For 10 crystals that contain nickel, the table gives the densities of states near the Fermi level. These are calculated values, obtained with r2SCAN in GPAW. The structures used here come from an earlier relaxation with PBEsol. The column with the mean atomic mass needs no calculation, since it follows from the formula.

```
crystal,mean atomic mass (u),DOS within 0.2 eV of the Fermi level (states/eV per atom)
CoNiSi2 (Pmc2_1),43.45,0.30
Fe3Co2Ni (P4/mmm),57.35,0.80
TaGaNi3Cu3 (Pmmm),77.17,0.86
NiCu3Ag2 (C2/m),77.51,0.42
CoNiPd2Ge2 (P-6m2),79.29,0.56
NiPtGe2 (P2_1/m),99.76,0.35
NiPd2IrGe2 (P-4m2),101.50,0.34
In2NiCu2Au (P3m1),102.07,0.28
BaNi2BiAs (I4mm),107.72,0.67
NiW3 (Cu3Au type),152.55,0.71
```

Of all the crystals listed, TaGaNi3Cu3 has the highest density of states near the Fermi level (0.86 states/eV per atom) and In2NiCu2Au the lowest (0.28 states/eV per atom). Knowing the mean atomic mass of a crystal here tells you little about its density of states near the Fermi level. A similar mean atomic mass does not mean a similar density of states near the Fermi level. For TaGaNi3Cu3 and NiCu3Ag2 the mean atomic mass is 77.17 u and 77.51 u, but the density of states near the Fermi level is 0.86 states/eV per atom and 0.42 states/eV per atom.